**Listing of band gaps for crystals of space group P6_3/mmc**

The table lists band gaps for 8 crystals of space group P6_3/mmc, calculated with B3PW91 in PySCF. All structures were relaxed with PBEsol before these calculations. Unlike the other values, the mean atomic mass follows directly from the formula.

| crystal | band gap (eV) | mean atomic mass (u) |
|---|---|---|
| BaAgAs | 0.941 | 107 |
| Li3P | 1.904 | 13 |
| BaAgSb | 0.709 | 122 |
| CsF | 7.104 | 76 |
| BaAgBi | 0.000 | 151 |
| Li3Sb | 1.514 | 36 |
| Li3As | 1.831 | 24 |
| Ge | 0.748 | 73 |

The band gap is largest for CsF, at 7.104 eV, and smallest for BaAgBi, at 0.000 eV. Sorting by mean atomic mass roughly reverses the order by band gap: the higher the mean atomic mass, the smaller the band gap, on the whole. Compare CsF with Li3Sb: the mean atomic mass of CsF is higher at 76 u (against 36 u), but its band gap of 7.104 eV is larger than the 1.514 eV of Li3Sb. The mean band gap is 0.550 eV for the 3 crystals that contain silver and 2.620 eV for all others. Going down the group, each step reduces the band gap: Li3P 1.904 eV, Li3As 1.831 eV, Li3Sb 1.514 eV.